Point defects in crystals that contain lanthanum: maximum atomic spin moment, change in volume per atom, distance to the site's neighbours and maximum gap near the Fermi level

Here are maximum atomic spin moment, change in volume per atom, distance to the site's neighbours and maximum gap near the Fermi level of 7 point defects in crystals that contain lanthanum. Every number comes from a PBE calculation in the unnamed plane-wave code.

\begin{tabular}{lrrrrrr}
\hline
crystal & crystal structure & defect & max. spin moment of an atom (μB) & change in volume (\%) & mean distance to neighbours (Å) & max. gap near the Fermi level (eV) \\
\hline
Cs3La3Si2I4 & Cc & Ca-doped, cell of 24 atoms & 0.2 & -0.145 & 3.032 & 0.566 \\
NaLaSeO & R3m & As-doped, cell of 52 atoms & 0.4 & 0.213 & 2.948 & 1.475 \\
LaCuO2 & R-3m & 25\% Zn & 0.1 & 1.200 & 1.874 & 1.854 \\
La2O3 & P-3m1 & 11.1\% P & 0.4 & 12.920 & 2.870 & 2.358 \\
La2Ti2O7 & Cmc2\_1 & Ce-doped, cell of 44 atoms & 0.7 & -0.964 & 2.456 & 2.772 \\
LaPO4 & I4\_1/amd & N-doped, cell of 36 atoms & 0.5 & 0.610 & 1.639 & 3.251 \\
LaYAl2O6 & Imm2 & Cd-doped, cell of 40 atoms & 0.1 & 4.447 & 2.168 & 3.945 \\
\hline
\end{tabular}

Distance to the site's neighbours ranges from 1.639 Å for N-doped LaPO4 to 3.032 Å for Ca-doped Cs3La3Si2I4. As distance to the site's neighbours goes up, maximum gap near the Fermi level mostly goes down: entries with a larger distance to the site's neighbours usually show a smaller maximum gap near the Fermi level. Ce-doped La2Ti2O7 goes against this: its distance to the site's neighbours is larger than that of LaCuO2 with 25% Zn (2.456 Å against 1.874 Å), yet its maximum gap near the Fermi level is larger (2.772 eV against 1.854 eV).